# Computed minimum direct gaps for crystals of space group Pm-3m that contain nitrogen

Calculations with LDA in FLEUR MaX-R8.1 provided the minimum direct gaps of the 8 crystals of space group Pm-3m that contain nitrogen listed here. The geometries were taken from an earlier relaxation with PBEsol. The column with the mean atomic mass follows from the formula alone.

| crystal | minimum direct gap (eV) | mean atomic mass (u) |
|---|---|---|
| Sr3SbN | 0.183 | 79.7 |
| Ca3BiN | 0.303 | 68.6 |
| Ca3SbN | 0.323 | 51.2 |
| Ca3AsN | 0.607 | 41.8 |
| Ca3PN | 0.668 | 33.0 |
| ScIn3N4 | 0.763 | 55.7 |
| GaAl3N4 | 1.845 | 25.8 |
| ScAl3N4 | 1.928 | 22.7 |

As a tendency, the mean atomic mass is lower for the crystals with a larger minimum direct gap. The tendency fails for ScIn3N4 and Ca3AsN. Although ScIn3N4 has the larger minimum direct gap, 0.763 eV against 0.607 eV, its mean atomic mass of 55.7 u is higher than the 41.8 u of Ca3AsN. The 4 crystals that contain calcium have a mean minimum direct gap of 0.475 eV. For the others, the mean is 1.180 eV. Along Ca3PN 0.668 eV, Ca3AsN 0.607 eV, Ca3SbN 0.323 eV, Ca3BiN 0.303 eV, where a single element moves down its group, the minimum direct gap drops at each step. The minimum direct gap ranges from 0.183 eV for Sr3SbN to 1.928 eV for ScAl3N4.